# Calculated formation energy, net spin moment per atom and volume per atom of crystals that contain chromium

The following table holds the formation energy, net spin moment per atom and volume per atom of 7 crystals that contain chromium. The values come from calculations in VASP 6.6.1 with PBE. Unlike the other columns, the mean atomic mass comes directly from the formula.

```
crystal,structure,formation energy (eV/atom),mean atomic mass (u),net moment per atom (μB),volume per atom (Å³)
Cr3MoO8,Cmmm,-1.96,31.66,0.67,10.25
NbCr6Ru6B8,P6/m,-0.33,52.28,0.00,10.25
KLaCr2O6,P4/mmm,-2.31,37.80,0.40,11.43
Hf6TaCr3B8,P6/mmm,-0.64,83.02,0.07,12.05
Cr8Fe3Si2Ge3,Pm-3m,0.02,53.60,0.20,12.36
Mn4Cr11Ge5,R-3m,0.09,57.74,1.00,12.48
Y2CrB2,P4_2/mnm,-0.04,50.29,0.04,16.99
```

The net spin moment per atom ranges from 0.00 μB for NbCr6Ru6B8 to 1.00 μB for Mn4Cr11Ge5. No consistent trend connects the mean atomic mass with the net spin moment per atom here. For the 3 crystals that contain boron, the mean net spin moment per atom is 0.04 μB. The remaining entries average 0.57 μB.